Table of minimum direct gap, density and mean nearest-neighbour distance for crystals that contain chlorine

Here are minimum direct gap, density and mean nearest-neighbour distance for 19 crystals that contain chlorine. The calculations used PBE+D3(BJ) and were carried out in SIESTA.

| crystal | structure | minimum direct gap (eV) | density (g/cm³) | mean nearest-neighbour distance (Å) |
|---|---|---|---|---|
| CuCl | wurtzite | 1.071 | 4.24 | 2.31 |
| Ag2BrCl | R-3m | 0.995 | 6.09 | 2.81 |
| Li6IClO2 | P4/mmm | 4.427 | 3.13 | 2.12 |
| ZnCl2 | R-3m | 4.619 | 3.56 | 2.48 |
| Bi2Se2ICl | Pmn2_1 | 1.530 | 6.95 | 2.89 |
| BeCl2 | Ibam | 6.518 | 2.08 | 2.05 |
| RbLaCl4 | R-3m | 4.062 | 3.26 | 2.93 |
| K3BrCl2 | P-6m2 | 4.536 | 2.29 | 3.18 |
| KPb2PCl2 | P-6m2 | 0.669 | 5.33 | 3.01 |
| Mg2BiCl | R3m | 0.240 | 4.65 | 2.70 |
| In2NCl | R3m | 0.808 | 5.15 | 2.49 |
| Ca2NCl | R-3m | 2.404 | 2.89 | 2.55 |
| BiClO | P4/nmm | 2.648 | 7.65 | 2.60 |
| Bi2IClO2 | Pmn2_1 | 2.163 | 7.64 | 2.51 |
| Na2BrCl | R-3m | 4.454 | 2.81 | 2.85 |
| K3BrCl2 | Immm | 4.904 | 2.29 | 3.14 |
| RbK5Cl6 | C2/m | 5.237 | 2.16 | 3.12 |
| Mg2PCl | R3m | 0.346 | 1.91 | 2.48 |
| CsGeBr2Cl | Cm | 0.723 | 4.00 | 2.85 |

Sorting by mean nearest-neighbour distance gives no clear order in minimum direct gap. Bi2Se2ICl and Na2BrCl are close in mean nearest-neighbour distance (2.89 Å and 2.85 Å). They are far apart in minimum direct gap (1.530 eV and 4.454 eV).